# Results for crystals of space group P4/nmm: minimum direct gaps

I calculated the minimum direct gaps of 7 crystals of space group P4/nmm with LDA (VWN), using FLEUR MaX-R8.1, and the values are collected below. The calculations start from structures previously relaxed with PBE+D3(BJ). The mean atomic mass requires no calculation beyond the formula itself.

| crystal | mean atomic mass (u) | minimum direct gap (eV) |
|---|---|---|
| Bi2Te2O | 138 | 0.676 |
| PbO | 112 | 2.117 |
| CuI | 95 | 1.308 |
| BaBiS2F | 86 | 0.854 |
| BaO | 77 | 3.357 |
| ZnSe | 72 | 1.369 |
| CaHBr | 40 | 3.652 |

The mean atomic mass and the minimum direct gap tend to run against each other: a higher mean atomic mass mostly comes with a smaller minimum direct gap. PbO and BaBiS2F go against this. PbO has the higher mean atomic mass of the two (112 u against 86 u), but its minimum direct gap of 2.117 eV is larger than the 0.854 eV of BaBiS2F. The minimum direct gap ranges from 0.676 eV for Bi2Te2O to 3.652 eV for CaHBr.